**Films with (11-20) faces that contain sulfur, surface energy, ionisation energy and mean nearest-neighbour distance**

Table of surface energy, ionisation energy and mean nearest-neighbour distance, calculated with PBEsol in VASP, covering 9 films with (11-20) faces that contain sulfur.

| crystal | crystal structure | film | surface energy (J/m²) | ionisation energy (eV) | mean nearest-neighbour distance (Å) |
|---|---|---|---|---|---|
| CdHgTeS(11-20) | P3m1 | 8.7 Å | 0.16 | 5.38 | 2.56 |
| Cd4HgS5(11-20) | R3m | 4.1 Å | 0.32 | 5.84 | 2.45 |
| ZnS(11-20) | wurtzite | 3.8 Å | 0.40 | 6.30 | 2.24 |
| MgCd3Se3S(11-20) | R3m | 6.4 Å | 0.42 | 5.79 | 2.53 |
| RbGdS2(11-20) | R-3m | 4.1 Å | 0.52 | 4.97 | 2.77 |
| Ga4CdAs4S(11-20) | R3m | 6.0 Å | 0.66 | 5.16 | 2.41 |
| NaPrS2(11-20) | R-3m | 6.1 Å | 0.85 | 3.20 | 2.73 |
| Mg3ZnS4(11-20) | R-3m | 9.1 Å | 0.94 | 5.10 | 2.42 |
| CaMgS2(11-20) | R-3m | 5.7 Å | 1.02 | 4.30 | 2.58 |

Range of ionisation energy: from 3.20 eV for NaPrS2(11-20) up to 6.30 eV for ZnS(11-20). Most crystals with a higher surface energy have a lower ionisation energy, but the trend is not strict. The trend fails for ZnS(11-20) and CdHgTeS(11-20). Although the surface energy of ZnS(11-20) is higher (0.40 J/m², against 0.16 J/m²), its ionisation energy is higher, at 6.30 eV against 5.38 eV.